# Calculated change in volume per atom and distance to the site's neighbours for phosphorus-doped crystals

Each of the 8 phosphorus-doped crystals in the table was calculated with PBEsol in the unnamed code, and the columns give the change in volume per atom and distance to the site's neighbours that came out.

```
crystal    crystal structure                                                            defect  change in volume (%)  mean distance to neighbours (Å)
BaZrO3              P6_3/mmc                                         P-doped, cell of 30 atoms                  2.39                             2.71
SiSn                wurtzite                                         P-doped, cell of 36 atoms                  0.16                             2.62
MgCdHgTe3               P3m1                                         P-doped, cell of 48 atoms                 -1.54                             2.47
RuTeSe                Pmn2_1                                         P-doped, cell of 24 atoms                 -0.95                             2.45
SiGe3                   Pmm2  P-doped, −3% biaxial strain in the (100) plane, cell of 64 atoms                  0.02                             2.36
Si3Ge                   P3m1                                         P-doped, cell of 64 atoms                 -0.27                             2.35
WSi4C5                   R3m                                         P-doped, cell of 40 atoms                 -0.70                             1.82
Sr3MoO6               P2_1/c                                         P-doped, cell of 40 atoms                  1.54                             1.72
```

Sorted from the largest distance to the site's neighbours to the smallest distance to the site's neighbours, the list starts with P-doped BaZrO3 at 2.71 Å and ends with P-doped Sr3MoO6 at 1.72 Å. Knowing the distance to the site's neighbours of a crystal in this table tells you little about its change in volume per atom.